## Calculated minimum direct gaps for crystals that contain silicon

This page collects the calculated minimum direct gaps of 16 crystals that contain silicon, obtained with HSE06@PBE in GPAW 26.7.0. Before these calculations, the crystal structures had been relaxed with PBE. The mean atomic mass is not a calculated result but follows from the formula.

\begin{tabular}{lrr}
\hline
crystal & minimum direct gap (eV) & mean atomic mass (u) \\
\hline
Si3GeO8 (P3m1) & 6.532 & 23.7 \\
Si3GeO8 (Fmm2) & 6.347 & 23.7 \\
ZrSi3O8 (R3m) & 6.147 & 25.3 \\
Si2SnCO8 (C2) & 4.780 & 26.2 \\
Si3SnO8 (Immm) & 5.225 & 27.6 \\
ZnSiO3 (R-3) & 5.614 & 28.3 \\
SiGeN2O (Cc) & 5.180 & 28.9 \\
ZrSi2GeO8 (I-4m2) & 2.809 & 29.0 \\
SiSn2CO8 (C2) & 4.273 & 33.8 \\
Zn2SiGeN4 (P2\_1) & 3.944 & 35.9 \\
Si3Ge (R3m) & 1.658 & 39.2 \\
Zr2HfSiO8 (P-4m2) & 3.160 & 43.1 \\
HfSiO4 (P2\_1) & 6.336 & 45.1 \\
SrGaSiH (P3m1) & 1.777 & 46.6 \\
HfSiSn2O8 (C2) & 4.892 & 47.7 \\
Si2GeSn3S12 (P1) & 2.576 & 48.3 \\
\hline
\end{tabular}

Where the mean atomic mass is higher, the minimum direct gap is usually smaller. One exception is HfSiO4 compared with Si2SnCO8: a higher mean atomic mass (45.1 u against 26.2 u), but a larger minimum direct gap (6.336 eV against 4.780 eV). Compare HfSiSn2O8 and Si2GeSn3S12: nearly equal mean atomic mass (47.7 u, 48.3 u), clearly different minimum direct gap (4.892 eV, 2.576 eV).